# Calculated density of states near the Fermi level and surface energy for films that contain scandium

I calculated the density of states near the Fermi level and surface energy of 16 films that contain scandium with PBE, using the unnamed plane-wave code, and collected the results in the following table.

```
crystal            crystal structure    film  DOS within 0.2 eV of the Fermi level (states/eV per atom)  surface energy (J/m²)
NaY2ScS4(010)                   C2/m   3.9 Å                                                      0.639                  0.812
ScNbInC(10-10)                P6_3mc   8.4 Å                                                      0.767                  2.030
LaScTe(100)                   P4/nmm   4.4 Å                                                      1.672                  0.858
Sc2Nb2AgAu(010)                   Cm   7.6 Å                                                      0.944                  1.468
Sc2Ta2GaAs(110)                 F222  11.4 Å                                                      0.608                  1.720
ScTaCo2(110)                  P4/mmm   6.5 Å                                                      0.763                  1.727
ScNb2VB4(010)                   Amm2   8.3 Å                                                      0.707                  3.131
Sc2VN3(10-10)                  P-3m1   8.0 Å                                                      0.460                  2.275
Sc2CN(110)                    P4/mmm  11.5 Å                                                      0.518                  1.224
La2ScFeO6(11-20)               P-6m2   5.7 Å                                                      0.211                  0.558
ScNbB2(100)                   Pmn2_1   7.9 Å                                                      0.447                  2.480
ScAg2(110)                    I4/mmm   7.6 Å                                                      0.821                  1.069
La3ScGe3(11-20)                P-6m2   4.7 Å                                                      0.756                  0.887
ScSb3Te2Se(11-20)                R3m  10.4 Å                                                      0.297                  0.143
ScTaFeCo(110)                   P4mm   6.5 Å                                                      0.920                  2.005
GdScSi2(110)                    Amm2   8.4 Å                                                      0.646                  1.104
```

The density of states near the Fermi level and the surface energy did not appear to be related in any clear way.